The following table reports calculated values of the mean nearest-neighbour distance, isotopically pure lattice thermal conductivity at 300 K, minimum optical phonon frequency and density for 9 crystals of space group P-43m, obtained at the r2SCAN level in the unnamed code.

```json
[
  {"crystal": "Hf3TiO8", "mean nearest-neighbour distance (Å)": 1.994, "lattice thermal conductivity at 300 K, single isotopes (W/(m K))": 4.05, "min. optical phonon at Γ (cm⁻¹)": 101.14, "density (g/cm³)": 9.18},
  {"crystal": "Ga3AlAs4", "mean nearest-neighbour distance (Å)": 2.454, "lattice thermal conductivity at 300 K, single isotopes (W/(m K))": 35.74, "min. optical phonon at Γ (cm⁻¹)": 81.38, "density (g/cm³)": 4.88},
  {"crystal": "Si4GeC3", "mean nearest-neighbour distance (Å)": 1.995, "lattice thermal conductivity at 300 K, single isotopes (W/(m K))": 82.81, "min. optical phonon at Γ (cm⁻¹)": 216.39, "density (g/cm³)": 3.63},
  {"crystal": "Ga3InAs4", "mean nearest-neighbour distance (Å)": 2.488, "lattice thermal conductivity at 300 K, single isotopes (W/(m K))": 23.65, "min. optical phonon at Γ (cm⁻¹)": 66.57, "density (g/cm³)": 5.37},
  {"crystal": "Zn3CdS4", "mean nearest-neighbour distance (Å)": 2.369, "lattice thermal conductivity at 300 K, single isotopes (W/(m K))": 15.88, "min. optical phonon at Γ (cm⁻¹)": 71.42, "density (g/cm³)": 4.33},
  {"crystal": "Si5Ge3", "mean nearest-neighbour distance (Å)": 2.378, "lattice thermal conductivity at 300 K, single isotopes (W/(m K))": 102.62, "min. optical phonon at Γ (cm⁻¹)": 108.76, "density (g/cm³)": 3.54},
  {"crystal": "Si7Ge", "mean nearest-neighbour distance (Å)": 2.364, "lattice thermal conductivity at 300 K, single isotopes (W/(m K))": 77.91, "min. optical phonon at Γ (cm⁻¹)": 128.64, "density (g/cm³)": 2.73},
  {"crystal": "ZnCd3S4", "mean nearest-neighbour distance (Å)": 2.425, "lattice thermal conductivity at 300 K, single isotopes (W/(m K))": 11.68, "min. optical phonon at Γ (cm⁻¹)": 54.47, "density (g/cm³)": 4.63},
  {"crystal": "ZnHg3Te4", "mean nearest-neighbour distance (Å)": 2.734, "lattice thermal conductivity at 300 K, single isotopes (W/(m K))": 1.00, "min. optical phonon at Γ (cm⁻¹)": 16.57, "density (g/cm³)": 7.27}
]
```

Of the crystals in the table, Si4GeC3 has the highest minimum optical phonon frequency, at 216.39 cm⁻¹, while ZnHg3Te4 has the lowest, at 16.57 cm⁻¹. On the whole, the mean nearest-neighbour distance and the minimum optical phonon frequency move in opposite directions: where the mean nearest-neighbour distance is larger, the minimum optical phonon frequency is usually lower. A counterexample is provided by Si7Ge, whose mean nearest-neighbour distance is larger than that of Hf3TiO8 (2.364 Å against 1.994 Å) while its minimum optical phonon frequency is higher (128.64 cm⁻¹ against 101.14 cm⁻¹). Although the mean nearest-neighbour distances of Hf3TiO8 (1.994 Å) and Si4GeC3 (1.995 Å) are almost equal, their minimum optical phonon frequencies differ markedly, at 101.14 cm⁻¹ and 216.39 cm⁻¹. The 3 crystals that contain germanium have a mean minimum optical phonon frequency of 151.26 cm⁻¹, compared with 65.26 cm⁻¹ for the remainder.